### Computed mean nearest-neighbour distance, density, band gap and bulk modulus of some crystals that contain antimony

Calculations with r2SCAN in GPAW give the mean nearest-neighbour distance, density, band gap and bulk modulus of the 6 crystals that contain antimony collected in the table.

| crystal | structure | mean nearest-neighbour distance (Å) | density (g/cm³) | band gap (eV) | bulk modulus (GPa) |
|---|---|---|---|---|---|
| LiSb | P4/mmm | 3.12 | 4.9 | 0.000 | 43 |
| YNiSb | half-Heusler | 2.74 | 7.1 | 0.405 | 98 |
| CsNa2Sb | Heusler | 3.49 | 3.8 | 1.143 | 19 |
| Ga2InSb3 | P3m1 | 2.69 | 5.6 | 0.000 | 49 |
| NaSb | P4/mmm | 3.26 | 4.7 | 0.000 | 37 |
| AlGa3Sb4 | P-43m | 2.66 | 5.2 | 0.742 | 55 |

There is no obvious connection here between density and band gap.